Using PBE as implemented in VASP, we computed the Fermi velocity and net spin moment per atom of 9 crystals of space group I4/mmm. The table below summarizes these values.

```
crystal  mean Fermi velocity (×10⁵ m/s)  net moment per atom (μB)
FeCo2                              3.75                     1.920
FePt2                              5.21                     1.198
FeRh2Sb                            3.19                     0.842
Mn2Ni                              2.55                     0.821
TiCo3                              2.20                     0.761
CoCu2                              3.51                     0.535
Mn3Ga                              2.89                     0.435
Mn3Al                              2.60                     0.406
TiAl2Co                            2.03                     0.330
```

In general, the net spin moment per atom is larger where the Fermi velocity is higher, although the trend is not strict. The trend does not hold for CoCu2 and Mn2Ni. Although the Fermi velocity of CoCu2, 3.51 ×10⁵ m/s, is higher than that of Mn2Ni, 2.55 ×10⁵ m/s, its net spin moment per atom is smaller, at 0.535 μB against 0.821 μB.